### Elastic constant C33 and lattice thermal conductivity at 300 K in crystals of space group P6_3/mmc, calculated values

Below are 6 crystals of space group P6_3/mmc. The columns give their elastic constant C33 and lattice thermal conductivity at 300 K. These values come from PET-OMAD-S calculations in UPET.

```json
[
  {"crystal": "Sn", "C33 (GPa)": 70.2, "lattice thermal conductivity at 300 K (W/(m K))": 7},
  {"crystal": "YAgO2", "C33 (GPa)": 263.8, "lattice thermal conductivity at 300 K (W/(m K))": 13},
  {"crystal": "YCuO2", "C33 (GPa)": 284.6, "lattice thermal conductivity at 300 K (W/(m K))": 19},
  {"crystal": "GaAgO2", "C33 (GPa)": 418.6, "lattice thermal conductivity at 300 K (W/(m K))": 20},
  {"crystal": "AlAgO2", "C33 (GPa)": 480.4, "lattice thermal conductivity at 300 K (W/(m K))": 39},
  {"crystal": "AlCuO2", "C33 (GPa)": 570.5, "lattice thermal conductivity at 300 K (W/(m K))": 47}
]
```

The lattice thermal conductivity at 300 K ranges from 7 W/(m K) to 47 W/(m K). The low end is Sn. The high end is AlCuO2. The lattice thermal conductivity at 300 K follows the order of the elastic constant C33 exactly. No crystal is out of place.